# Net spin moments per atom for a set of crystals that contain sodium

The table below lists the net spin moments per atom of 8 crystals that contain sodium, as calculated with r2SCAN in VASP 6.6.1. Relaxation of the crystal structures had been carried out beforehand with PBE+U. While the other quantities are calculated, the mean atomic mass is fixed by the chemical formula.

```
crystal,structure,mean atomic mass (u),net moment per atom (μB)
KNaFeF5,C2/m,26.62,0.000
Na4Fe2NiO6,C2/m,27.56,0.000
NaCr4Co3O12,Im-3,29.99,0.200
NaCr3O2F6,P2_1/c,27.08,0.250
NaFe5F12,Cmmm,29.46,0.252
NaCrIn2F6,Fm-3m,41.86,0.300
Rb2Na3CrO4,Ibam,35.59,0.300
NaCrTlO3,Pna2_1,54.56,0.334
```

A tendency can be seen for the net spin moment per atom to be larger in those crystals whose mean atomic mass is higher. An exception is Na4Fe2NiO6 compared with NaCr3O2F6: its mean atomic mass is higher, 27.56 u against 27.08 u, yet its net spin moment per atom, 0.000 μB, is smaller than the 0.250 μB of NaCr3O2F6.